This entry collects formation energy, mean nearest-neighbour distance and net spin moment per atom of 18 crystals that contain manganese. We calculated everything with rev-vdW-DF2, using VASP.

```
crystal                    formation energy (eV/atom)  mean nearest-neighbour distance (Å)  net moment per atom (μB)
MnH4S2Cl2 (C2/m)                                −0.46                               1.7144                      0.56
Mn2P2CO2 (C2/m)                                 −0.42                               1.8250                      0.00
MnSb2F12 (P-1)                                  −2.35                               1.9363                      0.33
MnBiO3 (C2/m)                                   −1.49                               1.9501                      0.00
LaMnO3 (cubic perovskite)                       −2.84                               2.0930                      0.69
MnS2 (Fd-3m)                                    −0.69                               2.3224                      0.95
MnPbCl6 (R3)                                    −1.11                               2.3514                      0.38
Mn2TeSeS2 (Pm)                                  −0.51                               2.3933                      0.88
MnTeS (P-6m2)                                   −0.28                               2.4558                      0.40
MnCuTeSe (Pmm2)                                 −0.15                               2.4852                      0.01
MnSbSe3 (C2/m)                                  −0.26                               2.5277                      0.00
Mn3Te4 (R-3m)                                   −0.07                               2.5526                      0.54
Mn2Ge2TeSe3 (Pm)                                −0.16                               2.6786                      1.20
MnPtSn (P4_2/mmc)                               −0.16                               2.6983                      1.40
MnGa2GeTe5 (P3m1)                               −0.14                               2.7532                      0.39
MnBiTe3 (C2/m)                                  −0.09                               2.7593                      0.00
MnIn2GeTe5 (P3m1)                               −0.15                               2.8717                      0.47
Lu2MnGeTe5 (P3m1)                               −0.71                               2.9304                      0.55
```

The net spin moment per atom of MnH4S2Cl2 (0.56 μB) is almost that of Lu2MnGeTe5 (0.55 μB), while the mean nearest-neighbour distance is 1.7144 Å for MnH4S2Cl2 and 2.9304 Å for Lu2MnGeTe5. Knowing the net spin moment per atom here doesn't tell you much about the mean nearest-neighbour distance.